Values for estimated Vickers hardness and Poisson's ratio of 10 crystals that contain germanium come from PET-OMat-S calculations run in UPET. Whether every crystal here can actually be made is not something these calculations tell you. Some are purely hypothetical.

| crystal | estimated Vickers hardness (GPa) | Poisson's ratio |
|---|---|---|
| Si4GeC5 (I-4) | 26.2 | 0.1600 |
| Si3Ge4SnC8 (Fmm2) | 21.8 | 0.1713 |
| SiGe9 (Imm2) | 6.7 | 0.1946 |
| Si3Ge5 (P-43m) | 7.7 | 0.2042 |
| SiGe (C2/m) | 7.9 | 0.2057 |
| Ge7C (P3m1) | 6.6 | 0.2293 |
| Si8GeSn3 (P1) | 6.6 | 0.2342 |
| Ge5Sn2C (R3m) | 5.6 | 0.2395 |
| SiGeSnN4 (Pm) | 7.8 | 0.3421 |
| Si2Ge3Sn2C (R3m) | 2.5 | 0.3752 |

Crystals with a higher estimated Vickers hardness mostly have a lower Poisson's ratio. One exception is SiGeSnN4. Its estimated Vickers hardness is higher than that of Ge7C (7.8 GPa vs 6.6 GPa), but its Poisson's ratio is higher (0.3421 vs 0.2293). Averaged over the 5 crystals that contain tin, the Poisson's ratio is 0.2725, against 0.1988 for the rest.